The band gap, mean nearest-neighbour distance and density of crystals that contain phosphorus

Each row of the table is one of 8 crystals that contain phosphorus. The columns give the band gap, mean nearest-neighbour distance and density from PBE calculations. CP2K 2026.2 was used for all of them.

```
crystal     structure  band gap (eV)  mean nearest-neighbour distance (Å)  density (g/cm³)
Si2As3PO14         P1           2.23                               1.6754             4.14
CsCrP2Se7          C2           0.85                               2.4056             3.74
Ga2AsP           Ima2           0.67                               2.4196             4.54
KSrIn3P4        P-43m           0.29                               2.7970             3.56
In4Sb2AsP      P222_1           0.00                               2.7131             5.18
Al4AsPS3        P-6m2           0.00                               2.4321             2.90
In4BAs2P3         R3m           0.00                               2.4532             4.74
TaAsP              Cm           0.00                               2.5364             9.24
```

Split the table into two groups. The 3 crystals that contain indium average 0.10 eV in band gap. The rest average 0.75 eV. Look at the mean nearest-neighbour distance and the band gap side by side. Where the mean nearest-neighbour distance is larger, the band gap is mostly smaller. KSrIn3P4 and Al4AsPS3 do not fit the tendency. KSrIn3P4 has a larger mean nearest-neighbour distance (2.7970 Å, against 2.4321 Å for Al4AsPS3). Its band gap is larger all the same (0.29 eV, against 0.00 eV).